Calculated values of elastic constant C13, elastic constant C44 and elastic constant C33 follow for 10 crystals of four elements. Method: PBEsol+D3. Program: SIESTA.

\begin{tabular}{lrrr}
\hline
crystal & C13 (GPa) & C44 (GPa) & C33 (GPa) \\
\hline
Cd2HgTe2Se (I-4m2) & 46.5 & 18 & 58.7 \\
MgCd3Se2S2 (P3m1) & 50.8 & 10 & 93.5 \\
AlInBiP (P3m1) & 28.1 & 18 & 116.0 \\
CdHgSeS (P3m1) & 57.3 & 12 & 89.6 \\
ZnIn2SnO6 (R3) & 104.0 & 55 & 205.3 \\
Al3SbAsP (P3m1) & 37.3 & 31 & 138.2 \\
AgBiPCl (R3m) & 55.5 & 17 & 72.9 \\
SiBPN4 (R3) & 103.5 & 29 & 344.2 \\
Mg2HgTe2Se (I-4m2) & 39.2 & 15 & 42.1 \\
AlTlAsP (R3m) & 36.1 & 26 & 119.0 \\
\hline
\end{tabular}

At the top of the range in elastic constant C44 stands ZnIn2SnO6, with 55 GPa. At the bottom stands MgCd3Se2S2, with 10 GPa. Crystals with a higher elastic constant C33 mostly have a higher elastic constant C44 as well. One exception: MgCd3Se2S2 has a higher elastic constant C33 than Cd2HgTe2Se, 93.5 GPa against 58.7 GPa, but a lower elastic constant C44, 10 GPa against 18 GPa. Some of these crystals exist only on paper. Calculations of this sort do not show whether they can all be made.